Formation energy and mean nearest-neighbour distance in a set of crystals with the rock-salt structure

For 9 crystals with the rock-salt structure, the formation energy and mean nearest-neighbour distance were obtained from SCAN calculations carried out with GPAW 26.7.0, and the results are collected in the following table.

| crystal | formation energy (eV/atom) | mean nearest-neighbour distance (Å) |
|---|---|---|
| VN | -1.0872 | 2.05 |
| LiBr | -1.8418 | 2.74 |
| LaS | -2.4597 | 2.94 |
| GeTe | -0.0374 | 2.96 |
| NbC | -0.6514 | 2.23 |
| LiCl | -2.0998 | 2.56 |
| TiC | -1.0099 | 2.16 |
| TiN | -1.9343 | 2.12 |
| VC | -0.5190 | 2.07 |

The formation energy and the mean nearest-neighbour distance show no evident connection across these crystals. Among the crystals in the table, GeTe has the largest mean nearest-neighbour distance, at 2.96 Å, while VN has the smallest, at 2.05 Å.